Calculated values: density, volume per atom and minimum direct gap of crystals of space group I-4m2

In the following table, 9 crystals of space group I-4m2 are compared by their density, volume per atom and minimum direct gap, as calculated with rev-vdW-DF2 in CP2K.

| crystal | density (g/cm³) | volume per atom (Å³) | minimum direct gap (eV) |
|---|---|---|---|
| AlB2PN2 | 3.1 | 9.46 | 1.4 |
| ZrHfO4 | 6.5 | 14.22 | 4.3 |
| Al3AsP2 | 2.8 | 21.57 | 1.9 |
| Zn2CdS3 | 4.3 | 21.86 | 1.4 |
| SiGe2 | 4.2 | 22.67 | 0.6 |
| ZrHfS4 | 4.8 | 22.92 | 0.6 |
| Sc2GeTe4 | 5.5 | 29.25 | 0.2 |
| ZnCd2Te3 | 5.5 | 34.00 | 0.6 |
| ZnPb2Te3 | 5.8 | 41.14 | 0.7 |

The largest volume per atom belongs to ZnPb2Te3 (41.14 Å³), the smallest to AlB2PN2 (9.46 Å³). In most cases, a crystal with a larger volume per atom than another has the smaller minimum direct gap of the two. Compared with SiGe2, ZnPb2Te3 has a larger volume per atom (41.14 Å³ versus 22.67 Å³) but a larger minimum direct gap (0.7 eV versus 0.6 eV), contrary to the general pattern. For the 3 crystals that contain tellurium, the mean volume per atom comes to 34.80 Å³, whereas the other crystals average 18.78 Å³.